The table lists 12 phosphorus-doped crystals with their density of states near the Fermi level and substitution energy. I calculated all values with r2SCAN in the unnamed plane-wave code.

```json
[
  {"crystal": "Mo3B2", "crystal structure": "P4/mbm", "defect": "P-doped, cell of 30 atoms", "DOS within 0.4 eV of the Fermi level (states/eV per atom)": 0.52, "substitution energy (eV)": 0.898},
  {"crystal": "InSb", "crystal structure": "Cmcm", "defect": "P-doped, cell of 24 atoms", "DOS within 0.4 eV of the Fermi level (states/eV per atom)": 0.38, "substitution energy (eV)": 0.275},
  {"crystal": "HfTiNbN3", "crystal structure": "Imm2", "defect": "P-doped, cell of 30 atoms", "DOS within 0.4 eV of the Fermi level (states/eV per atom)": 0.37, "substitution energy (eV)": 3.397},
  {"crystal": "CaNi3O4", "crystal structure": "Pm-3n", "defect": "P-doped, cell of 32 atoms", "DOS within 0.4 eV of the Fermi level (states/eV per atom)": 0.29, "substitution energy (eV)": 4.574},
  {"crystal": "BaZnPdSb2", "crystal structure": "P4/nmm", "defect": "P-doped, cell of 30 atoms", "DOS within 0.4 eV of the Fermi level (states/eV per atom)": 0.28, "substitution energy (eV)": 0.309},
  {"crystal": "Nb4N5", "crystal structure": "I4/m", "defect": "P-doped, cell of 36 atoms", "DOS within 0.4 eV of the Fermi level (states/eV per atom)": 0.24, "substitution energy (eV)": 3.059},
  {"crystal": "MgB2", "crystal structure": "P6/mmm", "defect": "P-doped, cell of 72 atoms", "DOS within 0.4 eV of the Fermi level (states/eV per atom)": 0.20, "substitution energy (eV)": -0.425},
  {"crystal": "Cu2GeS3", "crystal structure": "Imm2", "defect": "P-doped, cell of 30 atoms", "DOS within 0.4 eV of the Fermi level (states/eV per atom)": 0.20, "substitution energy (eV)": 1.055},
  {"crystal": "Ge", "crystal structure": "R-3", "defect": "P-doped, cell of 32 atoms", "DOS within 0.4 eV of the Fermi level (states/eV per atom)": 0.17, "substitution energy (eV)": 0.344},
  {"crystal": "Si3Sn2", "crystal structure": "R-3m", "defect": "P-doped, cell of 30 atoms", "DOS within 0.4 eV of the Fermi level (states/eV per atom)": 0.15, "substitution energy (eV)": -0.414},
  {"crystal": "TaSiC2", "crystal structure": "P3m1", "defect": "P-doped, cell of 48 atoms", "DOS within 0.4 eV of the Fermi level (states/eV per atom)": 0.14, "substitution energy (eV)": 0.504},
  {"crystal": "La2CuO4", "crystal structure": "I4/mmm", "defect": "P-doped, cell of 35 atoms", "DOS within 0.4 eV of the Fermi level (states/eV per atom)": 0.09, "substitution energy (eV)": 6.921}
]
```

There is no evident trend connecting the substitution energy with the density of states near the Fermi level in these data. I find the highest density of states near the Fermi level for P-doped Mo3B2 (0.52 states/eV per atom) and the lowest for P-doped La2CuO4 (0.09 states/eV per atom). The defects are neutral, and their energies are for atoms exchanged with the pure elements.